**Volume per atom, density and formation energy of crystals of space group Ima2**

We ran PBEsol calculations in VASP 6.6.1 for 10 crystals of space group Ima2 and report their volume per atom, density and formation energy in the following table. Unlike the other columns, the mean atomic mass is simply worked out from the formula.

```json
[
  {"crystal": "BaSrHgBi2", "volume per atom (Å³)": 36.71, "density (g/cm³)": 7.63, "mean atomic mass (u)": 168.7, "formation energy (eV/atom)": -0.73},
  {"crystal": "InAlSb2", "volume per atom (Å³)": 31.85, "density (g/cm³)": 5.02, "mean atomic mass (u)": 96.3, "formation energy (eV/atom)": -0.08},
  {"crystal": "LaZnSn", "volume per atom (Å³)": 25.05, "density (g/cm³)": 7.14, "mean atomic mass (u)": 107.7, "formation energy (eV/atom)": -0.56},
  {"crystal": "Al2SbP", "volume per atom (Å³)": 24.60, "density (g/cm³)": 3.49, "mean atomic mass (u)": 51.7, "formation energy (eV/atom)": -0.27},
  {"crystal": "TiSiO4", "volume per atom (Å³)": 22.38, "density (g/cm³)": 1.73, "mean atomic mass (u)": 23.3, "formation energy (eV/atom)": -2.94},
  {"crystal": "Ga2AsP", "volume per atom (Å³)": 21.34, "density (g/cm³)": 4.77, "mean atomic mass (u)": 61.3, "formation energy (eV/atom)": -0.35},
  {"crystal": "GeO2", "volume per atom (Å³)": 19.19, "density (g/cm³)": 3.02, "mean atomic mass (u)": 34.9, "formation energy (eV/atom)": -1.68},
  {"crystal": "Ga4AsP2N", "volume per atom (Å³)": 18.18, "density (g/cm³)": 4.91, "mean atomic mass (u)": 53.7, "formation energy (eV/atom)": -0.26},
  {"crystal": "Sr2In2O5", "volume per atom (Å³)": 15.50, "density (g/cm³)": 5.77, "mean atomic mass (u)": 53.9, "formation energy (eV/atom)": -2.20},
  {"crystal": "W5Si2Ge", "volume per atom (Å³)": 14.44, "density (g/cm³)": 15.06, "mean atomic mass (u)": 131.0, "formation energy (eV/atom)": -0.11}
]
```

Of all entries, W5Si2Ge has the highest density (15.06 g/cm³), while TiSiO4 has the lowest (1.73 g/cm³). As a rule, the mean atomic mass tends to be higher where the density is higher. Compare Ga4AsP2N and Ga2AsP: Ga4AsP2N has a higher density, 4.91 g/cm³ against 4.77 g/cm³, and still its mean atomic mass of 53.7 u is lower than the 61.3 u of Ga2AsP. The density of a crystal follows from two numbers: the mean atomic mass and the volume per atom. Dividing the first (in u) by the second (in Å³) and multiplying by 1.6605 gives g/cm³. If we take only the 3 crystals that contain oxygen, the mean density is 3.51 g/cm³, compared with 6.86 g/cm³ for the remaining ones.